The table lists the density and volume per atom of 13 crystals of space group P-3m1 that contain silicon, calculated with PET-OMat-S in UPET 0.3.1. It remains open from these calculations whether all of these crystals can be made. Some of them are known only on paper.

| crystal | density (g/cm³) | volume per atom (Å³) |
|---|---|---|
| MgAl2Si2 | 2.32 | 19.23 |
| Si5C | 2.33 | 18.09 |
| CaAl2Si2 | 2.35 | 21.24 |
| Si2Ge | 3.33 | 21.39 |
| Ba2CaSi6 | 3.68 | 24.23 |
| YNbBe2Si2 | 4.73 | 14.98 |
| Ti5TaSi2C4 | 5.91 | 12.28 |
| Cr2Si | 6.11 | 11.97 |
| Co2NiSi3 | 6.65 | 10.86 |
| Zr5TaSi2C4 | 6.92 | 14.81 |
| Hf3Nb2SiN6 | 10.55 | 10.94 |
| Hf5TaSi2C4 | 11.38 | 14.32 |
| Ta3SiB2 | 11.93 | 13.75 |

The highest density belongs to Ta3SiB2, at 11.93 g/cm³. The lowest belongs to MgAl2Si2, at 2.32 g/cm³. The density tends to be lower where the volume per atom is larger.

This does not hold for Ta3SiB2 and Co2NiSi3. The volume per atom of Ta3SiB2, 13.75 Å³, exceeds the 10.86 Å³ of Co2NiSi3, but the density of Ta3SiB2 is higher: 11.93 g/cm³ against 6.65 g/cm³. Density is mean atomic mass over volume per atom. For Ta3SiB2 the numerator is 98.76 u, for Co2NiSi3 it is 43.47 u, and this difference outweighs the larger volume per atom of Ta3SiB2. Hence Ta3SiB2 is denser than Co2NiSi3. For the 4 crystals that contain tantalum, the density averages 9.04 g/cm³. For the remaining crystals it averages 4.67 g/cm³.